I calculated the volume per atom, band gap and density of 12 crystals that contain indium with r2SCAN+D4, using the unnamed code, and collected the results in the table below.

| crystal | structure | volume per atom (Å³) | band gap (eV) | density (g/cm³) |
|---|---|---|---|---|
| InCuBr4 | P2/m | 26.9 | 0.68 | 5.118 |
| Ga3InTe4 | P3m1 | 31.9 | 0.74 | 5.425 |
| InTe | R3m | 36.3 | 0.78 | 5.540 |
| In2CdO4 | spinel | 13.8 | 1.60 | 6.976 |
| Zn2AlGa2InO8 | C2/m | 10.6 | 2.97 | 6.047 |
| Mg2GaIn3O8 | R-3m | 12.1 | 2.71 | 5.797 |
| Al3InN4 | Cm | 11.5 | 2.79 | 4.535 |
| Ga2In5Sb7 | R3m | 33.0 | 0.00 | 5.624 |
| Na2In3AgS6 | C2/m | 20.3 | 1.27 | 4.710 |
| Ga5InN6 | P3m1 | 11.9 | 1.22 | 6.355 |
| AlInSe2 | Cm | 26.9 | 1.83 | 4.621 |
| GaIn2As2P | Cm | 25.3 | 0.64 | 5.259 |

In this table Zn2AlGa2InO8 reaches the largest band gap, 2.97 eV, while Ga2In5Sb7 has the smallest band gap, 0.00 eV. Most crystals with a larger volume per atom come out with a smaller band gap. This does not hold for InTe and GaIn2As2P: InTe has the larger volume per atom of the two, 36.3 Å³ against 25.3 Å³, and still the larger band gap, 0.78 eV against 0.64 eV. I split the table into the 3 crystals that contain aluminium and the others. The mean band gap is 2.53 eV for the first group and 1.07 eV for the second.